## The band gaps of crystals of three elements

The band gaps of 13 crystals of three elements are listed below. They were computed with GPAW, using PBEsol+D3(BJ). The crystal structures had been relaxed with PBE before these calculations. Unlike the other columns, the mean atomic mass comes from the formula alone.

```
crystal   structure  mean atomic mass (u)  band gap (eV)
Hg2BiBr        R-3m                 172.5          0.000
CsKAu2       P4/mmm                 141.5          0.158
Cd2AsBr        P3m1                  94.9          0.000
Cs6Cl4O        R-3c                  86.8          1.965
Ga2InAs3     P6_3mc                  79.8          0.000
ZnCd3O4       P-43m                  58.3          0.000
SrCuO2         Cmcm                  45.8          0.000
Ge2SnO6        C222                  40.0          2.293
Mg3AsP         Cmme                  35.8          0.439
Mg2SnO4      spinel                  33.0          1.839
SiGeO4       C222_1                  27.5          4.204
SiGeO4      P-42_1m                  27.5          2.585
MgSiO3         C2/c                  20.1          4.388
```

The band gap averages 3.726 eV over the 3 crystals that contain silicon. Over the rest it averages 0.669 eV. The mean atomic mass and the band gap tend to move in opposite directions. Where the mean atomic mass is higher, the band gap is mostly smaller. The tendency fails for CsKAu2 and Ga2InAs3. Of the two, CsKAu2 has the higher mean atomic mass, with 141.5 u against 79.8 u. But the band gap of CsKAu2 is larger: 0.158 eV against 0.000 eV.